Crystals of two elements compared by longitudinal speed of sound and density of states near the Fermi level

Below you will find 13 crystals of two elements, each with its longitudinal speed of sound and density of states near the Fermi level. These numbers were calculated, not measured: the method is HISS, and the program is the unnamed code.

```
crystal     structure  longitudinal speed of sound (km/s)  DOS within 0.2 eV of the Fermi level (states/eV per atom)
TaPd             R-3m                                4.36                                                       0.73
NiMo3           Pm-3n                                6.60                                                       0.71
Pt3Re          I4/mmm                                5.08                                                       0.46
Al2Co    antifluorite                                6.86                                                       0.46
NbAu3          P4/mmm                                3.79                                                       0.44
In2Rh    antifluorite                                4.19                                                       0.40
Y2C              R-3m                                5.36                                                       0.37
In2Pd    antifluorite                                3.85                                                       0.31
NiSi2        fluorite                                7.15                                                       0.22
Al2Ru            Cmcm                                7.19                                                       0.22
Lu2C             R-3m                                4.01                                                       0.20
Zn2Si    antifluorite                                5.07                                                       0.15
Cd2Si    antifluorite                                4.00                                                       0.14
```

For this set of crystals, there is no clear link between the longitudinal speed of sound and the density of states near the Fermi level. Pt3Re and Zn2Si are close in longitudinal speed of sound, 5.08 km/s against 5.07 km/s, yet they differ clearly in density of states near the Fermi level, 0.46 states/eV per atom against 0.15 states/eV per atom.